### Crystals of space group R3m that contain arsenic: elastic constant C44 and lattice parameter a

For 8 crystals of space group R3m that contain arsenic, the elastic constant C44 and lattice parameter a were computed at the r2SCAN level with VASP. The results are collected in the table.

| crystal | C44 (GPa) | a (Å) |
|---|---|---|
| B2SbAs | 97.42 | 3.558 |
| Al3GaAs3P | 41.72 | 3.976 |
| GaAlAs2 | 40.51 | 4.012 |
| Al2SbAs | 32.89 | 4.192 |
| Al3GaBiAs3 | 32.86 | 4.127 |
| GaInAs2 | 31.86 | 4.165 |
| AlCdAsSe | 24.16 | 4.120 |
| In2SbAs | 21.80 | 4.481 |

Crystals with a larger lattice parameter a tend to have a lower elastic constant C44. An exception is formed by Al2SbAs and AlCdAsSe: the lattice parameter a of Al2SbAs (4.192 Å) is larger than that of AlCdAsSe (4.120 Å), yet its elastic constant C44 (32.89 GPa) is higher than that of AlCdAsSe (24.16 GPa). The highest elastic constant C44 in the table is found for B2SbAs (97.42 GPa), the lowest for In2SbAs (21.80 GPa).